Net spin moment per atom, density, degree of spin polarisation near the Fermi level and volume per atom of crystals that contain platinum

Calculated net spin moment per atom, density, degree of spin polarisation near the Fermi level and volume per atom are tabulated for 12 crystals that contain platinum. Calculations were done with PBEsol in GPAW 26.7.0.

| crystal | net moment per atom (μB) | density (g/cm³) | degree of spin polarisation (%) | volume per atom (Å³) |
|---|---|---|---|---|
| Co2PtRh (P3m1) | 1.056 | 13.551 | 25.62 | 12.7 |
| Hf2FePt3 (R-3m) | 0.312 | 17.038 | 60.27 | 16.2 |
| Fe2NiPt (Cmmm) | 1.591 | 12.332 | 39.39 | 12.3 |
| MnFe2Pt (I4/mmm) | 2.151 | 11.679 | 1.50 | 12.9 |
| Co6NiPt (P4/mmm) | 1.388 | 11.314 | 69.87 | 11.1 |
| CoPt5Si2Ge (Amm2) | 0.027 | 15.136 | 15.45 | 14.2 |
| Mn2FePd4Pt (Pmm2) | 1.514 | 11.544 | 24.99 | 14.1 |
| Fe2PdPt (Cmmm) | 1.616 | 12.822 | 44.71 | 13.4 |
| MnPt5 (Cmmm) | 0.747 | 19.364 | 23.96 | 14.7 |
| Fe3Pt2Re3 (Amm2) | 0.419 | 17.515 | 45.81 | 13.2 |
| MnPt (CsCl type) | 2.193 | 14.178 | 37.58 | 14.6 |
| MnGaPt2 (Heusler) | 1.020 | 14.739 | 17.58 | 14.5 |

A larger volume per atom mostly goes with a higher density here. Against this trend, the density of Mn2FePd4Pt (11.544 g/cm³) is lower than that of Co2PtRh (13.551 g/cm³), even though the volume per atom of Mn2FePd4Pt (14.1 Å³) is larger than that of Co2PtRh (12.7 Å³).

One more exception concerns MnPt and Fe3Pt2Re3. The volume per atom is larger for MnPt (14.6 Å³) than for Fe3Pt2Re3 (13.2 Å³), while the density of MnPt (14.178 g/cm³) is lower than that of Fe3Pt2Re3 (17.515 g/cm³). The density follows from the mean atomic mass over the volume per atom, multiplied by 1.6605 to obtain g/cm³ when u and Å³ are used. MnPt5 has the highest density in the table, at 19.364 g/cm³. Co6NiPt has the lowest, at 11.314 g/cm³. A close match in volume per atom is found for MnPt5 and MnPt, at 14.7 Å³ and 14.6 Å³. In density they are clearly apart, at 19.364 g/cm³ and 14.178 g/cm³.